Computed formation energy, Fermi velocity and density of states near the Fermi level of crystals that contain copper

We computed formation energy, Fermi velocity and density of states near the Fermi level with r2SCAN in the unnamed code for 9 crystals that contain copper, and the table gives the results.

| crystal | formation energy (eV/atom) | mean Fermi velocity (×10⁵ m/s) | DOS within 0.2 eV of the Fermi level (states/eV per atom) |
|---|---|---|---|
| CuAu3 (Cmmm) | 0.01 | 11.43 | 0.28 |
| Cu3Ag (Cmmm) | 0.12 | 10.38 | 0.29 |
| NiCu2Sn (F-43m) | −0.01 | 9.07 | 0.36 |
| Al2CuRh (P4/mmm) | −0.70 | 7.41 | 0.28 |
| NiCu2Hg (P4/mmm) | 0.13 | 5.81 | 0.30 |
| NiCu2Ag (P4mm) | 0.14 | 5.46 | 0.49 |
| BaNiCu2 (R3m) | −0.01 | 4.95 | 0.55 |
| CuIr3 (P-6m2) | 0.11 | 4.18 | 1.05 |
| CuO (wurtzite) | −0.52 | 2.42 | 1.10 |

There is no obvious pattern linking the formation energy to the Fermi velocity in these results.